# The band gap and electron affinity of films with (001) faces

The table below lists the band gap and electron affinity of 10 films with (001) faces, as calculated with PBEsol in VASP.

```json
[
  {"crystal": "ZrSnO4(001)", "crystal structure": "I4_1/amd", "film": "3.4 Å", "band gap (eV)": 0.8, "electron affinity (eV)": 5.6},
  {"crystal": "Si(001)", "crystal structure": "diamond", "film": "14.9 Å, H-capped", "band gap (eV)": 0.8, "electron affinity (eV)": 4.0},
  {"crystal": "RbKH2(001)", "crystal structure": "–", "film": "11 Å, Rb at the surface", "band gap (eV)": 2.5, "electron affinity (eV)": 0.7},
  {"crystal": "La2O3(001)", "crystal structure": "P-3m1", "film": "6.0 Å", "band gap (eV)": 3.9, "electron affinity (eV)": 1.7},
  {"crystal": "HfTiO4(001)", "crystal structure": "P2_1", "film": "15.2 Å", "band gap (eV)": 2.5, "electron affinity (eV)": 1.7},
  {"crystal": "ThS2(001)", "crystal structure": "Pnma", "film": "12.8 Å", "band gap (eV)": 1.5, "electron affinity (eV)": 3.7},
  {"crystal": "TiSiO4(001)", "crystal structure": "P2/c", "film": "8.9 Å", "band gap (eV)": 1.7, "electron affinity (eV)": 4.3},
  {"crystal": "In3Tl2I5(001)", "crystal structure": "–", "film": "12 Å, Tl at the surface", "band gap (eV)": 1.5, "electron affinity (eV)": 3.5},
  {"crystal": "GeSnO4(001)", "crystal structure": "–", "film": "8 Å, O at the surface", "band gap (eV)": 1.0, "electron affinity (eV)": 6.3},
  {"crystal": "Sr4H7Br(001)", "crystal structure": "–", "film": "14 Å, Br at the surface", "band gap (eV)": 3.1, "electron affinity (eV)": 2.8}
]
```

The band gap and the electron affinity generally moved in opposite directions: a larger band gap mostly went with a smaller electron affinity. Compared with RbKH2(001), La2O3(001) had a larger band gap, 3.9 eV against 2.5 eV, and yet a larger electron affinity, 1.7 eV against 0.7 eV, contrary to the tendency.